## Notes on density of states near the Fermi level, distance to the site's neighbours and substitution energy in point defects in crystals that contain aluminium

Below are 15 point defects in crystals that contain aluminium with their density of states near the Fermi level, distance to the site's neighbours and substitution energy. All values were calculated in VASP 6.6.1 at the r2SCAN level.

| crystal | crystal structure | defect | DOS within 0.4 eV of the Fermi level (states/eV per atom) | mean distance to neighbours (Å) | substitution energy (eV) |
|---|---|---|---|---|---|
| ZrAlWC | P-6m2 | Ta-doped, cell of 32 atoms | 0.468 | 2.18 | 0.261 |
| AlB2 | P6/mmm | Fe-doped, cell of 24 atoms | 0.158 | 2.34 | 0.243 |
| Al4NiCu | P3m1 | Si-doped, cell of 24 atoms | 0.344 | 2.37 | 0.340 |
| Al4RhIr | P4/mmm | Ni-doped, cell of 24 atoms | 0.314 | 2.55 | 1.074 |
| Al4RhRu3 | Im-3m | Pt-doped, cell of 32 atoms | 0.605 | 2.62 | -0.387 |
| MnAl12 | Im-3 | Si-doped, cell of 26 atoms | 0.277 | 2.74 | 0.391 |
| Al3Ni | Pmmm | Ge-doped, cell of 32 atoms | 0.363 | 2.77 | 0.596 |
| Al3Ru2 | I4/mmm | Zn-doped, cell of 25 atoms | 0.298 | 2.79 | 1.511 |
| AlInSbP | P3m1 | Pb-doped, cell of 36 atoms | 0.130 | 2.82 | 1.371 |
| TiAl3 | Cu3Au type | Hf-doped, cell of 32 atoms | 0.503 | 2.84 | 0.105 |
| ZrAl3 | I4/mmm | Ta-doped, cell of 32 atoms | 0.258 | 2.86 | 1.028 |
| Ti2NbAl9 | C2/m | Sn-doped, cell of 24 atoms | 0.306 | 2.88 | 0.845 |
| CaAl2 | cubic Laves | Sn-doped, cell of 24 atoms | 0.446 | 2.93 | -0.210 |
| Ti4AlGeC2 | P-6m2 | Sb-doped, cell of 32 atoms | 0.385 | 2.95 | 0.505 |
| Nb3Al | Pm-3n | Mo-doped, cell of 32 atoms | 1.168 | 2.98 | -0.010 |

Range of substitution energy: from -0.387 eV for Pt-doped Al4RhRu3 up to 1.511 eV for Zn-doped Al3Ru2. Where the density of states near the Fermi level is higher, the substitution energy tends to be lower. Ni-doped Al4RhIr goes against this: its density of states near the Fermi level is higher than that of Fe-doped AlB2 (0.314 states/eV per atom against 0.158 states/eV per atom), yet its substitution energy of 1.074 eV is higher than the 0.243 eV of Fe-doped AlB2. Neutral defects only, with energies taken relative to the pure elements as the source and sink of atoms.